Single layers: calculated ionisation energy, band gap and electron affinity

Below are ionisation energy, band gap and electron affinity for 19 single layers. All numbers come from r2SCAN calculations run in VASP. Before these calculations, all structures had been relaxed using r2SCAN+D3(BJ).

| crystal | ionisation energy (eV) | band gap (eV) | electron affinity (eV) |
|---|---|---|---|
| ZrSnS4 | 6.90 | 0.6 | 6.260 |
| Sb2Te3 | 5.08 | 0.9 | 4.149 |
| PtSe2 | 5.93 | 1.6 | 4.359 |
| TiCl3 | 5.67 | 0.6 | 5.053 |
| WMoSe4 | 5.43 | 1.6 | 3.834 |
| PtO2 | 7.33 | 2.0 | 5.296 |
| MgI2 | 6.73 | 4.3 | 2.472 |
| TiZnAs2S8 | 6.21 | 0.7 | 5.510 |
| ZrS2 | 6.78 | 1.5 | 5.241 |
| SnPbI6 | 6.45 | 1.1 | 5.331 |
| ZrNCl | 6.92 | 2.2 | 4.714 |
| CdCl2 | 8.36 | 4.7 | 3.682 |
| GaIn2Se3 | 6.16 | 2.2 | 4.007 |
| ZnCdH4O4 | 4.31 | 2.8 | 1.459 |
| ScAlCl6 | 8.39 | 4.4 | 4.013 |
| AsPTe3 | 4.61 | 0.5 | 4.073 |
| BiSb5Te9 | 5.12 | 0.9 | 4.192 |
| AlClO | 8.22 | 7.0 | 1.261 |
| SnO | 5.80 | 3.4 | 2.371 |

Broadly, where the band gap is larger, the electron affinity is smaller. Compare PtO2 with AsPTe3. The band gap of PtO2 is 2.0 eV, that of AsPTe3 0.5 eV, and yet the electron affinity of PtO2 (5.296 eV) is larger than that of AsPTe3 (4.073 eV). Between AlClO (1.261 eV) and ZrSnS4 (6.260 eV) lies the whole spread of electron affinity in this table. The 3 crystals that contain sulfur have a mean electron affinity of 5.670 eV. The others average 3.767 eV.